Tabulated elastic constant C12 and lattice parameter a of crystals of space group Fd-3m

Listed below are 6 crystals of space group Fd-3m together with their elastic constant C12 and lattice parameter a, as calculated with PBE using Quantum ESPRESSO. The column with the mean atomic mass is derived from the formula and not from any calculation.

| crystal | mean atomic mass (u) | C12 (GPa) | a (Å) |
|---|---|---|---|
| La2Si2O7 | 40.5 | 137.39 | 10.08 |
| Sc2Ti2O7 | 27.1 | 103.45 | 9.87 |
| Ga2Ge2O7 | 36.1 | 85.29 | 9.57 |
| SnO2 | 50.2 | 71.44 | 8.93 |
| SiO2 | 20.0 | 124.97 | 7.45 |
| Co | 58.9 | 145.85 | 6.50 |

Among these crystals, Co has the highest elastic constant C12, at 145.85 GPa, and SnO2 the lowest, at 71.44 GPa. The values in the table reveal no clear connection between elastic constant C12 and lattice parameter a.